## Computed density and mean nearest-neighbour distance for crystals that contain zirconium

Below are 13 crystals that contain zirconium. The columns give their density and mean nearest-neighbour distance. These values come from PBEsol calculations in VASP. The mean atomic mass is not a calculated result. It follows from the formula.

```
crystal,structure,density (g/cm³),mean atomic mass (u),mean nearest-neighbour distance (Å)
ZrTaN2,P-6m2,11.280,75,2.2129
Zr2WC,P6_3/mmc,9.813,95,2.4473
ZrTa2Ga9,C2/m,9.450,90,2.6714
ZrNb2Pb3O9,Cmmm,8.544,70,2.1845
ZrCo6SiGe5,P-6m2,8.486,64,2.3996
Zr6CN5,P2/m,7.276,52,2.2771
ZrHfSe4,P4/mmm,7.111,98,2.8044
ZrV4N5,R-3m,6.657,37,2.0633
ZrTiPd2Si4,Pm,6.335,58,2.4738
ZrHfTi2O8,P-1,5.984,41,1.9691
ZrTi5,P-6m2,5.198,55,2.8316
BaNaZr2O6,P4/mmm,5.052,44,2.2498
Sc2ZrAs2S2,Pmmm,4.534,56,2.5928
```

Crystals with a higher mean atomic mass mostly have a higher density as well. This is a tendency, not a strict rule. An exception: Sc2ZrAs2S2 has a mean atomic mass of 56 u, above the 37 u of ZrV4N5. Its density, 4.534 g/cm³, is lower than the 6.657 g/cm³ of ZrV4N5. Density is mean atomic mass over volume per atom. The atoms of Sc2ZrAs2S2 are heavier than those of ZrV4N5. But they take up more room, 20.7 Å³ against 9.1 Å³. The larger volume wins. Hence Sc2ZrAs2S2 is the less dense crystal. The 3 crystals that contain titanium have a mean density of 5.839 g/cm³. The remaining crystals average 7.820 g/cm³. Of all crystals here, ZrTaN2 has the highest density. Its value is 11.280 g/cm³. The lowest density is that of Sc2ZrAs2S2, at 4.534 g/cm³.